## Results for crystals of space group F-43m: elastic constant C44 and bulk modulus

The table below lists the elastic constant C44 and bulk modulus of 13 crystals of space group F-43m. I calculated all values with MACE-MPA-0 in MACE.

| crystal | C44 (GPa) | bulk modulus (GPa) |
|---|---|---|
| MnAlFeCo | 150.37 | 178.9 |
| AlNiCuRu | 106.32 | 172.0 |
| TaNbRuW | 104.28 | 327.4 |
| TiNbRh4 | 101.18 | 212.9 |
| Al4CdCuO8 | 97.77 | 167.9 |
| AlNiCuRh | 96.60 | 164.7 |
| TaVRuW | 90.55 | 290.6 |
| ScTaZnRe | 82.35 | 171.1 |
| InNiCu2 | 73.62 | 125.7 |
| TiNi4SiO8 | 72.30 | 173.8 |
| NaLiTi4O8 | 58.86 | 130.5 |
| Li2InNi | 44.14 | 55.0 |
| ZnCr4FeS8 | 39.61 | 67.6 |

In this table MnAlFeCo has the highest elastic constant C44, 150.37 GPa, and ZnCr4FeS8 the lowest, 39.61 GPa. In most cases, the crystal with the higher elastic constant C44 also has the higher bulk modulus. Not every pair follows this. For AlNiCuRu the elastic constant C44 is 106.32 GPa and for TaVRuW it is 90.55 GPa, so AlNiCuRu has the higher elastic constant C44, yet the bulk modulus of AlNiCuRu, 172.0 GPa, is lower than that of TaVRuW, 290.6 GPa. Likewise, AlNiCuRh has a higher elastic constant C44 than TiNi4SiO8 (96.60 GPa against 72.30 GPa), but I find its bulk modulus to be lower: 164.7 GPa against 173.8 GPa. The 4 crystals that contain aluminium have a mean elastic constant C44 of 112.77 GPa. For the others the mean is 74.10 GPa. Nearly the same elastic constant C44 does not mean the same bulk modulus here: AlNiCuRu has 106.32 GPa and 172.0 GPa, TaNbRuW has 104.28 GPa and 327.4 GPa.